Ionisation energy, band gap, surface energy and electron affinity were calculated for 14 films that contain lanthanum with PBEsol in Quantum ESPRESSO and are collected below.

| crystal | crystal structure | film | ionisation energy (eV) | band gap (eV) | surface energy (J/m²) | electron affinity (eV) |
|---|---|---|---|---|---|---|
| La2CdSnO6(001) | P2_1/c | 9.0 Å | 5.570 | 1.91 | 0.903 | 3.66 |
| KLaC2O6(010) | C2/m | 7.6 Å | 6.592 | 3.62 | 0.668 | 2.97 |
| La2AlGaO6(100) | I4/m | 10.8 Å | 6.228 | 3.32 | 1.222 | 2.90 |
| Ba2LaSbO6(010) | C2/m | 12.1 Å | 4.936 | 2.21 | 1.220 | 2.73 |
| LaYS3(11-20) | P3m1 | 9.0 Å | 4.886 | 2.16 | 0.667 | 2.72 |
| LaTaO4(001) | C2/m | 14.2 Å | 6.179 | 3.51 | 0.889 | 2.67 |
| La2BiN(100) | P4/nmm | 9.5 Å | 2.960 | 0.47 | 0.849 | 2.50 |
| La2MgTiO6(11-20) | R-3 | 5.6 Å | 5.827 | 3.46 | 1.033 | 2.37 |
| Ba2LaNbO6(010) | C2/m | 6.1 Å | 4.646 | 2.37 | 0.921 | 2.28 |
| CsLaCdN2(100) | Cmc2_1 | 7.4 Å | 2.560 | 0.30 | 0.719 | 2.26 |
| LaSO(110) | Cmce | 8.0 Å | 3.643 | 1.91 | 0.977 | 1.73 |
| La2YCu3O6(110) | C2/m | 7.2 Å | 4.018 | 2.33 | 0.709 | 1.69 |
| LaOF(11-20) | R-3m | 6.0 Å | 4.561 | 3.41 | 0.916 | 1.15 |
| BaLa2HfO6(001) | P2_1/c | 8.7 Å | 4.013 | 2.87 | 1.038 | 1.14 |

The largest band gap belongs to KLaC2O6(010) (3.62 eV) and the smallest to CsLaCdN2(100) (0.30 eV). Where the ionisation energy is higher, the band gap is mostly larger too. Counterexample: ionisation energy of La2CdSnO6(001) is higher than that of BaLa2HfO6(001) (5.570 eV, 4.013 eV), yet the band gap of La2CdSnO6(001) is smaller (1.91 eV, 2.87 eV). Ba2LaSbO6(010) and LaOF(11-20) also go against the trend: Ba2LaSbO6(010) has the higher ionisation energy (4.936 eV vs. 4.561 eV), but its band gap is smaller (2.21 eV vs. 3.41 eV).